## Net spin moment per atom, density of states near the Fermi level and degree of spin polarisation near the Fermi level across crystals of three elements

The table below lists 9 crystals of three elements with their net spin moment per atom, density of states near the Fermi level and degree of spin polarisation near the Fermi level, all calculated with LDA in VASP.

```
crystal,structure,net moment per atom (μB),DOS within 0.2 eV of the Fermi level (states/eV per atom),degree of spin polarisation (%)
NaSmS2,R-3m,1.250,2.27,100
VAlO3,cubic perovskite,0.400,0.58,100
Co5AgSn2,Pm,0.554,1.30,55
Fe3Co4Pt,I4/mmm,1.805,0.92,34
In2CoNi,P4/mmm,0.103,0.63,3
LiFeS2,P-3m1,0.240,0.89,78
SrMn2As2,P-3m1,0.728,0.73,21
SmAlGe,I4_1md,1.922,3.65,91
Al2Co3Ni3,P-6m2,0.489,1.35,61
```

There is a tendency for the net spin moment per atom to be larger where the density of states near the Fermi level is higher. The trend breaks for Al2Co3Ni3 and Fe3Co4Pt. Although Al2Co3Ni3 has the higher density of states near the Fermi level of the two (1.35 states/eV per atom and 0.92 states/eV per atom), its net spin moment per atom is smaller, at 0.489 μB against 1.805 μB. The extremes of the density of states near the Fermi level are SmAlGe at 3.65 states/eV per atom and VAlO3 at 0.58 states/eV per atom.